**Computed effective electron mass and band gap for crystals that contain lithium**

For 8 crystals that contain lithium, the table gives the effective electron mass and band gap as calculated with MS2 in GPAW 26.7.0. Prior to these calculations, the structures were relaxed with r2SCAN. Unlike the other columns, the mean atomic mass follows directly from the formula.

| crystal | structure | electron mass (mₑ) | mean atomic mass (u) | band gap (eV) |
|---|---|---|---|---|
| LiGaSe2 | I-42d | 0.280 | 59 | 2.7 |
| LiInO2 | I4_1/amd | 0.289 | 38 | 2.1 |
| K5LiSe3 | P-62m | 0.338 | 49 | 1.8 |
| LiScAg2Cl6 | Fm-3m | 0.387 | 48 | 2.1 |
| LiInSe2 | I4_1/amd | 0.459 | 70 | 0.7 |
| LiInS2 | I4_1/amd | 0.495 | 46 | 1.4 |
| Li2HgI4 | I-4 | 0.512 | 103 | 2.5 |
| NaLiMg2F6 | Amm2 | 0.566 | 19 | 7.6 |

The band gap ranges from 0.7 eV for LiInSe2 to 7.6 eV for NaLiMg2F6. In this set, the mean atomic mass does not follow the band gap in any clear way. For the 3 crystals that contain indium, the mean band gap is 1.4 eV, compared with 3.3 eV for the rest. The band gap drops at each step along LiInO2 2.1 eV, LiInS2 1.4 eV, LiInSe2 0.7 eV, in which one element moves down its group.